The table below lists the elastic constant C13, Poisson's ratio and bulk modulus of 9 crystals that contain nitrogen, calculated with PBEsol in the unnamed plane-wave code.

| crystal | C13 (GPa) | Poisson's ratio | bulk modulus (GPa) |
|---|---|---|---|
| ZnWN2 (P6_3/mmc) | 137.9 | 0.3189 | 286.2 |
| HfTiCN (P4mm) | 106.2 | 0.2001 | 265.2 |
| Nb4MoC2N3 (P-6m2) | 145.3 | 0.2469 | 333.4 |
| ScHfN2 (R-3m) | 131.0 | 0.1985 | 244.8 |
| Ta2VCN2 (P3m1) | 138.3 | 0.2329 | 331.9 |
| Zr2Nb2CN (P4mm) | 120.0 | 0.3101 | 195.3 |
| V2AlN (P6_3/mmc) | 128.2 | 0.2091 | 191.1 |
| Li5MoP2N (P4/mmm) | 29.4 | 0.2308 | 87.0 |
| Ti3C2N (P-3m1) | 141.8 | 0.1993 | 278.6 |

At the top of the range for bulk modulus was Nb4MoC2N3 with 333.4 GPa. At the bottom was Li5MoP2N with 87.0 GPa. There was a general trend in the table for the bulk modulus to be higher when the elastic constant C13 was higher. V2AlN and HfTiCN went against the tendency. The elastic constant C13 was higher for V2AlN (128.2 GPa) than for HfTiCN (106.2 GPa), while the bulk modulus of V2AlN (191.1 GPa) was lower than that of HfTiCN (265.2 GPa). Averaged over the 5 crystals that contain carbon, the bulk modulus was 280.9 GPa. For the remaining crystals the mean was 202.3 GPa.